The data cover 10 crystals of space group Pbam. For each one the table gives the lattice parameter a and lattice parameter b. We calculated them with SevenNet-l3i5, using SevenNet.

```
crystal   a (Å)    b (Å)
Pb3O4     7.028  10.1366
Na2MnCl4  7.007  11.9345
Na2MgCl4  6.979  11.9840
BaTa2O6   6.145  10.6259
Ta2O5     5.836  11.9835
Cd2SnO4   5.670  10.1205
TiCd2O4   5.518  10.1502
Cd2SiO4   5.496   9.7198
Zn2SnO4   5.262   9.7509
Mg2SiO4   5.052   8.8584
```

Sorting by lattice parameter b roughly sorts by lattice parameter a too. Crystals with a larger lattice parameter b mostly have a larger lattice parameter a. The trend does not hold for Ta2O5 and Pb3O4. Lattice parameter b: 11.9835 Å for Ta2O5, 10.1366 Å for Pb3O4. Lattice parameter a: 5.836 Å for Ta2O5, 7.028 Å for Pb3O4. So Ta2O5 has the larger lattice parameter b, but its lattice parameter a is smaller. Pb3O4 and TiCd2O4 have nearly the same lattice parameter b (10.1366 Å and 10.1502 Å). Their lattice parameter a differs clearly: 7.028 Å against 5.518 Å.